### Films with (100) faces that contain ruthenium: mean nearest-neighbour distance, work function and surface energy

Using r2SCAN in the unnamed plane-wave code, we calculated the mean nearest-neighbour distance, work function and surface energy of 12 films with (100) faces that contain ruthenium, and the results are listed below.

```
crystal         crystal structure    film  mean nearest-neighbour distance (Å)  work function (eV)  surface energy (J/m²)
RuSn2(100)                 I4/mcm   6.4 Å                                2.646                 4.1                    0.9
LaRu2As2(100)              I4/mmm   8.4 Å                                2.538                 4.1                    1.4
In3Ru(100)               P4_2/mnm  14.0 Å                                2.667                 4.0                    1.5
Zn3Ru(100)                 I4/mmm   3.7 Å                                2.481                 3.8                    1.6
Al4CuRu(100)                 I422  11.9 Å                                2.479                 4.3                    1.8
ThRu2Ge2(100)              I4/mmm   4.2 Å                                2.512                 4.4                    1.8
Ru2SiGe(100)                 P2_1   4.8 Å                                2.414                 4.5                    1.8
Al5Cu3Ru2(100)               C2/m   6.1 Å                                2.461                 4.6                    2.2
Al3NiRu(100)                 I4mm   7.6 Å                                2.459                 4.1                    2.5
Ru2Si(100)                   Pnma   7.9 Å                                2.438                 4.5                    2.6
Rh2Ru5(100)                  C2/m   4.4 Å                                2.501                 4.7                    2.8
PtRu3(100)                   Imm2   5.4 Å                                2.512                 4.8                    3.0
```

There is a general tendency for the surface energy to be higher in crystals whose work function is larger. Exceptions exist. For RuSn2(100), the work function is 4.1 eV and the surface energy 0.9 J/m², for Zn3Ru(100) they are 3.8 eV and 1.6 J/m², so the work function of RuSn2(100) is larger while its surface energy is lower.